Calculated mean nearest-neighbour distances for crystals that contain bismuth

The values of mean nearest-neighbour distances below were calculated, not measured. They cover 17 crystals that contain bismuth and were obtained with r2SCAN in VASP. The formula of each crystal fixes its mean atomic mass. The calculations play no part in it.

```
crystal        structure  mean nearest-neighbour distance (Å)  mean atomic mass (u)
CsBi2        cubic Laves                               3.6487                 183.6
NaBi2        cubic Laves                               3.5056                 147.0
InTlBi2             P3m1                               2.9518                 184.3
InIrBi      half-Heusler                               2.8255                 172.0
RbBi2        cubic Laves                               3.6063                 167.8
Ru2Bi2O7           Fd-3m                               2.0558                  66.6
Al4BiSb3            Pmm2                               2.6864                  85.3
KSnBi             P6_3mc                               3.2096                 122.3
BiO2            fluorite                               2.3635                  80.3
Bi2O3             P2_1/c                               2.1597                  93.2
KZr2BiO6           I-42m                               2.1992                  52.7
InCu3PdBi          P-6m2                               2.6022                 103.5
LaPtBi      half-Heusler                               3.0033                 181.0
V2Fe2BiSb          P-4m2                               2.5139                  90.7
In5Bi3            I4/mcm                               3.2042                 150.1
Nb2BiSbO10            Pm                               1.9430                  48.3
InCu6Bi             Pmm2                               2.5805                  88.1
```

The mean nearest-neighbour distance ranges from 1.9430 Å for Nb2BiSbO10 to 3.6487 Å for CsBi2. Crystals with a higher mean atomic mass mostly have a larger mean nearest-neighbour distance as well. The tendency does not hold for InTlBi2 and NaBi2. InTlBi2 has a higher mean atomic mass (184.3 u vs. 147.0 u). Its mean nearest-neighbour distance is nonetheless smaller (2.9518 Å vs. 3.5056 Å).